I calculated the maximum zone-centre phonon frequency without LO shift and mean nearest-neighbour distance of 9 crystals that contain nickel with MACE-MPA-0. The program used was MACE 0.3.16. The results are collected in the table.

\begin{tabular}{lrrr}
\hline
crystal & structure & max. phonon at Γ, no LO shift (cm⁻¹) & mean nearest-neighbour distance (Å) \\
\hline
Ti3Al2Ni2Cu3 & Amm2 & 348 & 2.61 \\
FeCoNiPt & P4mm & 216 & 2.48 \\
Ga2Ni6B & P-62m & 539 & 2.26 \\
Al2Ni2CuIr & P-4m2 & 366 & 2.46 \\
CrFe2Co2Ni7 & P-4m2 & 262 & 2.50 \\
TiNiGe2 & Pmn2\_1 & 246 & 2.46 \\
La2VNiO6 & P4/mmm & 631 & 2.08 \\
In3Ni2Au & Cmmm & 197 & 2.69 \\
MnFeNiPd & Pmmm & 248 & 2.63 \\
\hline
\end{tabular}

The table spans values of the mean nearest-neighbour distance from 2.08 Å to 2.69 Å. The top value is found for In3Ni2Au. The bottom value is found for La2VNiO6. The columns for mean nearest-neighbour distance and maximum zone-centre phonon frequency without LO shift show a trend. The maximum zone-centre phonon frequency without LO shift mostly decreases as the mean nearest-neighbour distance increases. The trend does not hold for Ti3Al2Ni2Cu3 and TiNiGe2. Ti3Al2Ni2Cu3 has a mean nearest-neighbour distance of 2.61 Å, while TiNiGe2 has 2.46 Å. However, Ti3Al2Ni2Cu3 has a maximum zone-centre phonon frequency without LO shift of 348 cm⁻¹, which is higher than the 246 cm⁻¹ of TiNiGe2.